## Films that contain tin compared by mean nearest-neighbour distance and work function

The table covers 19 films that contain tin. Each row gives mean nearest-neighbour distance and work function as calculated with r2SCAN, using VASP.

```
crystal          crystal structure    film  mean nearest-neighbour distance (Å)  work function (eV)
SnC(11-20)                    R-3m   5.3 Å                               1.7926                3.95
CoCuSn2(10-10)               P-3m1  13.8 Å                               2.5249                4.37
Ni3Sn(111)              Cu3Au type   6.4 Å                               2.5325                4.71
Ni3Sn4(001)                   C2/m  10.0 Å                               2.5429                4.36
HfNiSn(110)           half-Heusler  10.8 Å                               2.5653                4.32
TiRu2Sn(110)               Heusler   8.8 Å                               2.5898                4.32
Cu3Sn(100)                    Pmmn   4.3 Å                               2.5972                4.60
PtSn4(110)                    Ccce   8.4 Å                               2.7001                4.30
SnAs(110)                rock salt   4.0 Å                               2.7014                5.08
WSnTe4(110)                   Imma   8.4 Å                               2.7022                5.09
CuAgSn(001)                 I4/mmm  18.9 Å                               2.7119                4.44
Ag2PdSn(100)                  Pmmn   9.4 Å                               2.7833                4.63
CuAgAu2Sn2(001)               Immm  13.5 Å                               2.7872                4.61
Pd3Sn(111)              Cu3Au type   6.9 Å                               2.7947                4.72
YAuSn(110)            half-Heusler  11.7 Å                               2.8560                3.92
Ti3Sn(0001)               P6_3/mmc   7.0 Å                               2.8685                4.26
SnPb2Se3(11-20)              P-3m1   6.4 Å                               2.8788                4.05
SnTe(110)                rock salt   6.8 Å                               3.0970                4.45
BaSn5(11-20)                P6/mmm   8.0 Å                               3.1597                3.67
```

In this table, the work function does not follow the mean nearest-neighbour distance in any clear way. Of all the crystals here, WSnTe4(110) comes out with the largest work function (5.09 eV), while BaSn5(11-20) has the smallest (3.67 eV).